Results for crystals of space group Cm that contain sulfur: density, band gap and effective electron mass

In this round I calculated density, band gap and effective electron mass for 9 crystals of space group Cm that contain sulfur using VASP with rev-vdW-DF2, and I list the values here.

| crystal | density (g/cm³) | band gap (eV) | electron mass (mₑ) |
|---|---|---|---|
| BiSbTe2S | 6.72 | 0.5 | 0.18 |
| Bi3SbS6 | 6.18 | 0.6 | 0.22 |
| Ge8Se7S | 5.22 | 0.7 | 0.24 |
| Sn8TeS7 | 5.21 | 0.6 | 0.24 |
| BiSbS4 | 5.38 | 0.9 | 0.40 |
| Mo4Te4Se3S | 7.10 | 0.5 | 0.59 |
| W2Te3S | 8.94 | 0.8 | 0.60 |
| Mo4Te7S | 7.40 | 0.5 | 0.61 |
| W3Te5S | 9.19 | 0.8 | 1.11 |

I see a general tendency for a higher density to go with a larger effective electron mass. The trend fails for BiSbTe2S and Ge8Se7S. BiSbTe2S leads in density, 6.72 g/cm³ to 5.22 g/cm³, and yet its effective electron mass of 0.18 mₑ is smaller than the 0.24 mₑ of Ge8Se7S. The 6 crystals that contain tellurium have a mean density of 7.43 g/cm³, while the others average 5.59 g/cm³.